Calculations with PBEsol+D3(BJ) in GPAW 26.7.0 provide the band gap and effective hole mass of the 11 crystals that contain gallium shown in the table below. The geometries were not optimised in this step, having previously been relaxed with r2SCAN+D3(BJ). Calculations of this kind do not establish whether all of these crystals can be made, and some of them exist only on paper.

```json
[
  {"crystal": "GaSe (C2/m)", "band gap (eV)": 0.692, "hole mass (mₑ)": 0.30},
  {"crystal": "Ga3In5Se8 (P3m1)", "band gap (eV)": 0.395, "hole mass (mₑ)": 0.17},
  {"crystal": "GaInS2 (P6_3mc)", "band gap (eV)": 0.955, "hole mass (mₑ)": 0.32},
  {"crystal": "Ga8Te2Se3S3 (Cm)", "band gap (eV)": 0.855, "hole mass (mₑ)": 0.34},
  {"crystal": "Ga4Se3S (P3m1)", "band gap (eV)": 1.012, "hole mass (mₑ)": 0.29},
  {"crystal": "Ga4Se3S (Cm)", "band gap (eV)": 1.030, "hole mass (mₑ)": 0.29},
  {"crystal": "GaSe (P6_3mc)", "band gap (eV)": 0.870, "hole mass (mₑ)": 0.24},
  {"crystal": "GaIn3S4 (P3m1)", "band gap (eV)": 0.746, "hole mass (mₑ)": 0.29},
  {"crystal": "GaSb3Te2SeS3 (Cm)", "band gap (eV)": 0.361, "hole mass (mₑ)": 0.49},
  {"crystal": "Al2Ga4Se3S3 (Cm)", "band gap (eV)": 1.318, "hole mass (mₑ)": 0.43},
  {"crystal": "Ga3InSe4 (P2_1/m)", "band gap (eV)": 0.663, "hole mass (mₑ)": 0.20}
]
```

Al2Ga4Se3S3 stands at the upper end of the range, with a band gap of 1.318 eV, and GaSb3Te2SeS3 at the lower end, with 0.361 eV. No clear relation between the effective hole mass and the band gap is evident in this table. The mean band gap is 0.897 eV among the 7 crystals that contain sulfur and 0.655 eV among those that do not.